For 7 point defects in crystals that contain molybdenum, we calculated gap between filled and empty levels and defect formation energy with r2SCAN+rVV10 in VASP 6.6.1. The results are in the table.

```
crystal    crystal structure                                            defect  gap between filled and empty levels (eV)  defect formation energy (eV)
MoTeSe                    Cm        Te vacancy (site 1 of 4), cell of 23 atoms                                      0.34                         2.387
Mo4Te5S3                  Cm                 Te interstitial, cell of 25 atoms                                      0.18                         2.764
Mo2SBr2                 Cmcm  Br-on-S antisite (6-fold site), cell of 30 atoms                                      0.00                         3.052
WMo3Te8                 Imm2        Te vacancy (site 4 of 4), cell of 23 atoms                                      0.31                         3.067
WMo3Te7S                  Cm        Te vacancy (site 3 of 7), cell of 23 atoms                                      0.04                         3.184
WMoTe2Se2               P3m1         W vacancy (site 1 of 2), cell of 35 atoms                                      0.00                         3.391
WMoTe3S                 P3m1                       S vacancy, cell of 23 atoms                                      0.00                         3.738
```

- In defect formation energy, the Te vacancy in MoTeSe sits at the bottom with 2.387 eV. The S vacancy in WMoTe3S sits at the top with 3.738 eV.
- A larger gap between filled and empty levels tends to go with a lower defect formation energy.
- Not all crystals follow this. The Te vacancy in WMo3Te7S has a larger gap between filled and empty levels than the Br-on-S antisite in Mo2SBr2, 0.04 eV against 0.00 eV. Its defect formation energy, 3.184 eV, is still higher than the 3.052 eV of the Br-on-S antisite in Mo2SBr2.
- The mean defect formation energy is 3.345 eV for the 4 crystals that contain tungsten and 2.734 eV for the rest.

We treat the defects as neutral. Atoms are exchanged with the pure elements.